The table lists maximum atomic spin moment and density of states near the Fermi level for 13 point defects in crystals that contain iron, calculated with PBEsol in VASP.

| crystal | crystal structure | defect | max. spin moment of an atom (μB) | DOS within 0.4 eV of the Fermi level (states/eV per atom) |
|---|---|---|---|---|
| FeN | I-4m2 | H interstitial, +2.4% biaxial strain in the (001) plane, cell of 33 atoms | 1.742 | 0.50 |
| VFe2N3 | P3m1 | Mn-doped, cell of 24 atoms | 1.562 | 0.72 |
| Fe9Co7 | Pm-3m | Zn-doped, cell of 32 atoms | 2.663 | 0.73 |
| Fe2Co6NiSi3 | P-3m1 | 11.1% Ge | 2.730 | 0.86 |
| Fe7Co | Im-3m | Pd-doped, cell of 32 atoms | 2.439 | 0.87 |
| Fe2Co3Ni3 | Pmmm | Au-doped, cell of 32 atoms | 2.667 | 0.87 |
| Fe2B | I4/mcm | 25% C | 1.792 | 0.87 |
| FeNiCu | P3m1 | Mn-doped, cell of 27 atoms | 2.525 | 0.90 |
| Fe3N | P6_322 | C-doped, cell of 24 atoms | 1.962 | 0.91 |
| FeNiPdPt | Pmmm | 12.5% Co | 3.102 | 0.92 |
| Fe4Ni7Pt5 | P-4m2 | 20% Ag | 3.011 | 0.95 |
| MnFe2Co4Ni5 | Pmmm | 25% Cu | 2.737 | 1.02 |
| Fe3Pt | Cu3Au type | 4.17% Mn | 2.938 | 1.22 |

A higher density of states near the Fermi level generally goes with a larger maximum atomic spin moment here, though not in every case. The tendency fails for C-doped Fe3N compared with Fe2Co6NiSi3 with 11.1% Ge. Its density of states near the Fermi level is higher (0.91 states/eV per atom against 0.86 states/eV per atom), but its maximum atomic spin moment is smaller (1.962 μB against 2.730 μB). The 3 crystals that contain nitrogen have a mean maximum atomic spin moment of 1.755 μB, the others one of 2.660 μB.